The table lists the formation energy and mean nearest-neighbour distance of 9 crystals that contain antimony, calculated with revTPSS in VASP 6.6.1.

```
crystal      structure  formation energy (eV/atom)  mean nearest-neighbour distance (Å)
Al3GaB2Sb6        P31m                      0.1892                               2.4438
InSb          wurtzite                     −0.0273                               2.8324
InSb              Immm                     −0.0288                               3.0147
BiSbTe3             Cc                     −0.0991                               2.9314
AlIn3SbAsP2         Pm                     −0.1436                               2.5412
Al4SbAsP2           Pm                     −0.3704                               2.4231
Nb4Fe4SbAs3      P-43m                     −0.4203                               2.4663
BSbO4           P6_422                     −1.4532                               1.5445
Li2TaSbO6          R-3                     −2.1913                               1.9724
```

Mean nearest-neighbour distance and formation energy are positively correlated in this set: crystals whose mean nearest-neighbour distance is larger mostly have a higher formation energy. The trend does not hold for BiSbTe3 and Al3GaB2Sb6. Although the mean nearest-neighbour distance of BiSbTe3, 2.9314 Å, is larger than that of Al3GaB2Sb6, 2.4438 Å, the formation energy of BiSbTe3 (−0.0991 eV/atom) is lower than that of Al3GaB2Sb6 (0.1892 eV/atom). The formation energy ranges from −2.1913 eV/atom for Li2TaSbO6 to 0.1892 eV/atom for Al3GaB2Sb6.

Not all of these crystals are necessarily makeable, and calculations of this kind do not decide the matter. Some exist only on paper.